Computed density and mean nearest-neighbour distance across crystals that contain tungsten

The table lists the density and mean nearest-neighbour distance of 17 crystals that contain tungsten, calculated with PBE in SIESTA.

| crystal | structure | density (g/cm³) | mean nearest-neighbour distance (Å) |
|---|---|---|---|
| TaW | Cmm2 | 17.73 | 2.77 |
| TaW2Mo | Pmmm | 16.21 | 2.77 |
| Nb2W5 | C2/m | 15.72 | 2.78 |
| TaNbW2 | Pm | 15.61 | 2.78 |
| WMo | Amm2 | 14.48 | 2.75 |
| WMoN | I4_1md | 13.31 | 2.11 |
| W2SiC | Pmm2 | 12.75 | 2.30 |
| WMoN2 | Pmm2 | 12.38 | 2.18 |
| Ti2VW3N6 | Imm2 | 11.02 | 2.14 |
| TiWC2 | R-3m | 10.29 | 2.17 |
| W3H8 | Cmmm | 10.14 | 1.79 |
| W3MoSi8 | C2/m | 8.79 | 2.62 |
| TaNb2WO8 | P-1 | 7.95 | 2.02 |
| TiNbW2O8 | Cmm2 | 7.71 | 1.97 |
| HfWO5 | Amm2 | 7.28 | 1.92 |
| Zr2TiWSi8 | C222 | 5.80 | 2.59 |
| ZrWO5 | Pmn2_1 | 5.70 | 1.91 |

- The highest density in the table belongs to TaW, at 17.73 g/cm³. The lowest density belongs to ZrWO5, at 5.70 g/cm³.
- Crystals with a larger mean nearest-neighbour distance tend to have a higher density.
- The tendency does not hold for W3MoSi8 and WMoN. Although W3MoSi8 has the larger mean nearest-neighbour distance, 2.62 Å compared with 2.11 Å, its density of 8.79 g/cm³ is lower than the 13.31 g/cm³ of WMoN.
- Crystals that contain oxygen, 4 in number, average a density of 7.16 g/cm³. The rest average 12.63 g/cm³.